# Calculated minimum direct gaps, crystals of four elements

I computed minimum direct gaps for 10 crystals of four elements with r2SCAN0, using VASP 6.6.1. The results are in the table. I relaxed all crystal structures with PBE before these calculations. The mean atomic mass column comes straight from the formula.

| crystal | structure | mean atomic mass (u) | minimum direct gap (eV) |
|---|---|---|---|
| Pb8Te3Se4S | P3m1 | 149 | 2.27 |
| LaZnPO | P4/nmm | 63 | 2.39 |
| CaLa2TiO6 | R-3 | 46 | 5.97 |
| La4ZnHgSe8 | I-4 | 104 | 3.13 |
| HfTiPb2O6 | I4/m | 74 | 4.81 |
| MgTa2SnO8 | Amm2 | 53 | 4.87 |
| La2TiPbO6 | R-3 | 63 | 4.29 |
| ScNbPb2O6 | Amm2 | 65 | 4.90 |
| ZrHfGe2O8 | P2 | 45 | 6.29 |
| Ba2ZrTiO6 | P4mm | 51 | 5.03 |

- Of all entries, ZrHfGe2O8 has the largest minimum direct gap (6.29 eV) and Pb8Te3Se4S the smallest (2.27 eV).
- The minimum direct gap and the mean atomic mass tend to move in opposite directions here.
- HfTiPb2O6 and LaZnPO go against this. HfTiPb2O6 has the larger minimum direct gap (4.81 eV against 2.39 eV), yet its mean atomic mass is higher: 74 u against 63 u.